The table below holds calculated values of bulk modulus, maximum zone-centre phonon frequency without LO shift, formation energy and mean nearest-neighbour distance for 6 crystals of four elements. All of them come from revPBE+D3(BJ) runs in SIESTA.

<table>
<tr><th>crystal</th><th>bulk modulus (GPa)</th><th>max. phonon at Γ, no LO shift (cm⁻¹)</th><th>formation energy (eV/atom)</th><th>mean nearest-neighbour distance (Å)</th></tr>
<tr><td>Ga3SbAsP (Imm2)</td><td>70.23</td><td>343.8</td><td>-0.20</td><td>2.467</td></tr>
<tr><td>SrMgTeSe (R3m)</td><td>48.56</td><td>251.3</td><td>-1.54</td><td>2.927</td></tr>
<tr><td>CaMgTeSe (R3m)</td><td>53.48</td><td>277.1</td><td>-1.53</td><td>2.862</td></tr>
<tr><td>In3SbAsP (Imm2)</td><td>54.81</td><td>297.5</td><td>-0.06</td><td>2.648</td></tr>
<tr><td>Cs2IBrO6 (Cm)</td><td>20.55</td><td>730.5</td><td>-0.98</td><td>2.076</td></tr>
<tr><td>ZnCd2Te2Se (P3m1)</td><td>49.42</td><td>237.0</td><td>-0.26</td><td>2.623</td></tr>
</table>

The table shows a tendency for the maximum zone-centre phonon frequency without LO shift to decrease as the mean nearest-neighbour distance increases. CaMgTeSe and ZnCd2Te2Se go against this tendency: CaMgTeSe has the larger mean nearest-neighbour distance (2.862 Å against 2.623 Å), yet its maximum zone-centre phonon frequency without LO shift is higher (277.1 cm⁻¹ against 237.0 cm⁻¹). Whether every one of these crystals can be made remains open, since calculations of this kind do not show it. Some exist only on paper.